### Volume per atom and density in crystals of three elements

Here we compare volume per atom and density for 7 crystals of three elements. The values come from calculations with SevenNet-l3i5, run in SevenNet. Mean atomic mass needs no calculation. The formula alone gives it.

| crystal | structure | mean atomic mass (u) | volume per atom (Å³) | density (g/cm³) |
|---|---|---|---|---|
| ZnFe3C | Pm-3m | 49 | 10.7 | 7.57 |
| AlTlH4 | P4/mmm | 39 | 12.7 | 5.12 |
| Sc5Al2As7 | C2/m | 57 | 20.1 | 4.73 |
| Zn3Hg2O5 | R3m | 68 | 14.5 | 7.73 |
| ZrTiSe4 | P2_1/m | 76 | 22.5 | 5.59 |
| ZrHfN | P-42_1m | 95 | 16.0 | 9.84 |
| YAl2N3 | Immm | 31 | 10.8 | 4.76 |

Volume per atom spans from 10.7 Å³ for ZnFe3C to 22.5 Å³ for ZrTiSe4. So ZrTiSe4 has the largest volume per atom and ZnFe3C the smallest volume per atom. There is a tendency here. Crystals with a higher mean atomic mass mostly show a larger volume per atom too. One exception is ZnFe3C compared with AlTlH4. The mean atomic mass of ZnFe3C is higher (49 u against 39 u). Its volume per atom, 10.7 Å³, is still smaller than the 12.7 Å³ of AlTlH4.